The table below lists the density of states near the Fermi level and degree of spin polarisation near the Fermi level of 19 crystals of three elements, calculated with r2SCAN in VASP. The crystal structures had been relaxed with PBEsol before these calculations.

| crystal | structure | DOS within 0.2 eV of the Fermi level (states/eV per atom) | degree of spin polarisation (%) |
|---|---|---|---|
| VSeO | Cmmm | 0.3 | 82 |
| Co2TeO | P3m1 | 0.4 | 53 |
| Fe2CoPd | Pmmm | 0.8 | 69 |
| GaFe3B | Pm-3m | 0.8 | 53 |
| NbVSe5 | Cm | 0.3 | 23 |
| CoNiRu | Pmm2 | 1.0 | 35 |
| Fe3GeN | Cmcm | 0.6 | 47 |
| MnBO3 | R-3c | 0.2 | 100 |
| FeCoPt | Imm2 | 0.8 | 69 |
| Mn2FeNi | P4/mmm | 0.5 | 68 |
| TaMnGe4 | C2/m | 0.4 | 9 |
| MnFe3B4 | Pm | 0.5 | 24 |
| CoNi2Pt | Pmmm | 1.0 | 67 |
| TaCrN2 | P3m1 | 0.4 | 4 |
| BaMnS3 | P6_3/mmc | 0.1 | 46 |
| V2SeO2 | I4_1md | 0.6 | 68 |
| Mn2PCl | R-3m | 0.6 | 31 |
| CoCu2Pt | Pmmm | 0.6 | 60 |
| LiErAg2 | P4/mmm | 1.4 | 63 |

MnBO3 came out with the highest degree of spin polarisation near the Fermi level, 100 %, while TaCrN2 had the lowest degree of spin polarisation near the Fermi level, 4 %. No clear trend linked the density of states near the Fermi level to the degree of spin polarisation near the Fermi level in this set of crystals. For the 4 crystals that contain oxygen, the mean degree of spin polarisation near the Fermi level came to 76 %, compared with 45 % for the others.